Crystals that contain ruthenium: minimum optical phonon frequency, Young's modulus, Poisson's ratio and minimum direct gap

Calculations with PBEsol in Quantum ESPRESSO 7.5 give the minimum optical phonon frequency, Young's modulus, Poisson's ratio and minimum direct gap of the 11 crystals that contain ruthenium shown in the table.

| crystal | structure | min. optical phonon at Γ (cm⁻¹) | Young's modulus (GPa) | Poisson's ratio | minimum direct gap (eV) |
|---|---|---|---|---|---|
| RuP4 | P2_1/c | 185.95 | 266 | 0.231 | 0.776 |
| TaRuP | half-Heusler | 220.52 | 194 | 0.355 | 1.575 |
| NbRuSb | half-Heusler | 188.84 | 188 | 0.331 | 1.407 |
| ZrRuTe | half-Heusler | 185.96 | 176 | 0.312 | 1.134 |
| TiAl2Ru | F-43m | 188.13 | 150 | 0.355 | 0.482 |
| NbRuBi | half-Heusler | 163.19 | 139 | 0.361 | 1.480 |
| Mg2RuH6 | Fm-3m | 180.62 | 136 | 0.217 | 2.977 |
| ZrAl2Ru | F-43m | 160.29 | 113 | 0.381 | 0.298 |
| Ca2RuH6 | Fm-3m | 187.74 | 107 | 0.211 | 2.379 |
| LiRuN | P6_3mc | 51.33 | 94 | 0.354 | 1.040 |
| Ba2RuH6 | Fm-3m | 99.13 | 55 | 0.297 | 2.039 |

As a rule, though not without exception, a crystal with a higher Young's modulus also has a higher minimum optical phonon frequency. Compare RuP4 and TiAl2Ru: the Young's modulus is 266 GPa for RuP4 and 150 GPa for TiAl2Ru, so RuP4 has the higher Young's modulus. Its minimum optical phonon frequency, however, is lower: 185.95 cm⁻¹ against 188.13 cm⁻¹.